Crystals of space group P4/mmm: bulk modulus, Young's modulus and density

All values in the table below are results of calculations with PET-OMat-S in UPET. They give the bulk modulus, Young's modulus and density of 19 crystals of space group P4/mmm.

| crystal | bulk modulus (GPa) | Young's modulus (GPa) | density (g/cm³) |
|---|---|---|---|
| NbWC2 | 315.5 | 417 | 11.421 |
| La2AlBO6 | 196.9 | 309 | 6.611 |
| VAl2Fe4W | 220.8 | 290 | 8.814 |
| Ta4Co2WMo | 202.6 | 229 | 14.765 |
| CoMoSi2 | 199.5 | 197 | 6.992 |
| TiNbPb2O6 | 172.8 | 196 | 8.149 |
| Al2NiRh | 172.3 | 193 | 6.984 |
| LaInN2 | 116.9 | 150 | 7.154 |
| W2SiN | 232.2 | 149 | 12.889 |
| BaZrFe2O6 | 147.0 | 146 | 5.996 |
| TiNbAl2Ni4 | 172.0 | 144 | 6.803 |
| ZrCdSeO2 | 90.2 | 113 | 5.545 |
| TeSeO2 | 57.2 | 94 | 4.534 |
| LiPSe2 | 66.3 | 75 | 4.472 |
| PbSnS2 | 55.6 | 68 | 6.212 |
| AgAu | 109.3 | 61 | 14.216 |
| CsMg4P3 | 29.9 | 46 | 2.616 |
| CsLiCoF4 | 34.7 | 25 | 3.800 |
| CsKAu2 | 12.4 | 16 | 6.421 |

The bulk modulus ranges from 12.4 GPa for CsKAu2 to 315.5 GPa for NbWC2. The bulk modulus and the Young's modulus tend to rise together across the table. An exception is W2SiN compared with La2AlBO6. Although W2SiN has the higher bulk modulus, 232.2 GPa against 196.9 GPa, its Young's modulus of 149 GPa is lower than the 309 GPa of La2AlBO6. Likewise, AgAu has a higher bulk modulus than TeSeO2, at 109.3 GPa compared with 57.2 GPa, but the Young's modulus of AgAu (61 GPa) is lower than that of TeSeO2 (94 GPa). Averaged over the 4 crystals that contain tungsten, the bulk modulus is 242.8 GPa, compared with 108.9 GPa for the others.